This table gives the Young's modulus, Poisson's ratio and Debye temperature of 13 crystals of space group P4/nmm. All values were calculated with PET-OMat-S using UPET.

```
crystal	Young's modulus (GPa)	Poisson's ratio	elastic Debye temperature (K)
MgCr4Ga	158	0.2091	449.01
TaRuN	407	0.2620	498.08
NbRuN	378	0.2694	572.54
MgZnO2	213	0.2725	625.23
NaTiAs	52	0.2879	276.41
TaVN	337	0.2914	490.53
NaScInHg	55	0.2978	204.93
TiCuMo	198	0.3017	423.18
Ti2CoCu	161	0.3074	425.05
AgPb	40	0.3675	134.72
NaHgSb	18	0.3715	107.96
TiNbCu	97	0.3802	296.95
ThPt2Ge2	67	0.4223	168.19
```

The Debye temperature and the Poisson's ratio mostly move in opposite directions in this table: a higher Debye temperature usually goes with a lower Poisson's ratio. This does not hold for MgZnO2 and MgCr4Ga. Although the Debye temperature of MgZnO2 is higher (625.23 K compared with 449.01 K), its Poisson's ratio of 0.2725 is higher than the 0.2091 of MgCr4Ga. I obtain the highest Poisson's ratio for ThPt2Ge2, with 0.4223, and the lowest for MgCr4Ga, with 0.2091.